Calculation of volume per atom, effective electron mass and effective hole mass for crystals that contain aluminium

The table lists the volume per atom, effective electron mass and effective hole mass of 7 crystals that contain aluminium, as calculated with PBE in VASP.

| crystal | structure | volume per atom (Å³) | electron mass (mₑ) | hole mass (mₑ) |
|---|---|---|---|---|
| SrHfAl6O12 | C2 | 12.7 | 0.62 | 3.14 |
| Sc2Al3In3N8 | Cmm2 | 13.5 | 0.25 | 0.82 |
| Sc4AlIn2N7 | Imm2 | 11.6 | 0.34 | 0.64 |
| Sc4Al2GaN7 | R3m | 10.4 | 0.42 | 0.61 |
| Al3AsP2 | P3m1 | 21.7 | 0.33 | 0.31 |
| Al6BAs6P | Imm2 | 21.7 | 0.24 | 0.28 |
| Al6Ga2As7P | Cm | 23.2 | 0.10 | 0.20 |

Where the volume per atom is larger, the effective electron mass is mostly smaller. One exception is given by SrHfAl6O12, whose volume per atom (12.7 Å³) is larger than that of Sc4AlIn2N7 (11.6 Å³) while its effective electron mass (0.62 mₑ) is larger than that of Sc4AlIn2N7 (0.34 mₑ). Of all entries, Al6Ga2As7P has the largest volume per atom, at 23.2 Å³, while Sc4Al2GaN7 has the smallest, at 10.4 Å³.